Computed bulk modulus and longitudinal speed of sound for crystals that contain germanium

The table below gives the bulk modulus and longitudinal speed of sound for 10 crystals that contain germanium, all of them calculated with PBEsol in the unnamed code.

```
crystal      structure  bulk modulus (GPa)  longitudinal speed of sound (km/s)
Na2GeO2     P2_12_12_1               40.98                                4.80
Ge3Sn5           P-43m               48.94                                3.91
GePb2C           P-4m2               56.69                                2.97
SiGe          wurtzite               81.11                                6.31
SiGe              R-3m               81.15                                6.30
Si5Ge3            Pmm2               84.28                                6.74
Th2SiGeTe2      P4/mmm               84.88                                4.17
GaRh3Ge2        P6/mmm              173.46                                5.65
SrCaGe2O6         Pmma              186.22                                7.87
Zr3GeO8           Cmmm              212.08                                7.92
```

Crystals with a higher longitudinal speed of sound tend to have a higher bulk modulus as well, although the trend is not strict. This does not hold for SiGe (wurtzite) and Th2SiGeTe2. Although SiGe (wurtzite) has the higher longitudinal speed of sound (6.31 km/s against 4.17 km/s), its bulk modulus (81.11 GPa) is lower than that of Th2SiGeTe2 (84.88 GPa). I find a mean longitudinal speed of sound of 6.86 km/s for the 3 crystals that contain oxygen, and of 5.15 km/s for the rest. The longitudinal speed of sound ranges from 2.97 km/s for GePb2C to 7.92 km/s for Zr3GeO8.